Calculated band gap, elastic constant C11 and shear modulus for crystals of space group R-3m that contain tellurium

Using SIESTA with PBEsol, we calculated the band gap, elastic constant C11 and shear modulus of 6 crystals of space group R-3m that contain tellurium. The table summarises these values.

```
crystal    band gap (eV)  C11 (GPa)  shear modulus (GPa)
Mg2TeSe            0.478        100                   36
Pd3Bi2Te2          0.000        121                   31
LiSbTe2            0.698         73                   24
ZnPbTe2            0.000         76                   22
ZnSnTe2            0.000         79                   22
RbLuTe2            1.164         60                   20
```

There is a general tendency for the band gap to be smaller in crystals whose elastic constant C11 is higher. An exception appears with Mg2TeSe and ZnPbTe2. The band gap of Mg2TeSe is larger (0.478 eV, against 0.000 eV for ZnPbTe2), even though Mg2TeSe has the higher elastic constant C11 (100 GPa, against 76 GPa).

Band gaps calculated with PBEsol are usually smaller than measured ones.